Table of change in volume per atom and distance to the site's neighbours for point defects in crystals that contain oxygen

Calculations with SevenNet-l3i5 in SevenNet were carried out for 9 point defects in crystals that contain oxygen, and the resulting change in volume per atom and distance to the site's neighbours are collected below.

| crystal | crystal structure | defect | change in volume (%) | mean distance to neighbours (Å) |
|---|---|---|---|---|
| Zr3GeO8 | I-42m | 16.7% V | -2.1 | 1.8986 |
| SrTiO3 | cubic perovskite | N-doped, cell of 40 atoms | 0.4 | 1.9257 |
| SiO2 | rutile | 6.25% F | 0.8 | 1.9591 |
| Si2SnO6 | C2 | In-doped, cell of 36 atoms | 0.5 | 2.0498 |
| AlBiO3 | R3c | Zn-doped, cell of 40 atoms | 2.1 | 2.0898 |
| Sc2FeBiO6 | R3 | Co-doped, cell of 40 atoms | 0.1 | 2.1361 |
| SrCuO2 | Cmcm | 6.25% P | 1.0 | 2.2071 |
| Al4Bi2O9 | Pbam | P-doped, cell of 30 atoms | 3.8 | 2.3910 |
| Ga4SnO8 | C2/m | 6.25% Cl | 2.6 | 2.5461 |

A general tendency is seen: as the change in volume per atom becomes larger, the distance to the site's neighbours mostly becomes larger too. One departure from this is found for SiO2 with 6.25% F compared with Co-doped Sc2FeBiO6. The change in volume per atom is larger for SiO2 with 6.25% F (0.8 % against 0.1 %), but the distance to the site's neighbours is smaller (1.9591 Å against 2.1361 Å). The distance to the site's neighbours is largest for Ga4SnO8 with 6.25% Cl, with 2.5461 Å, and smallest for Zr3GeO8 with 16.7% V, with 1.8986 Å.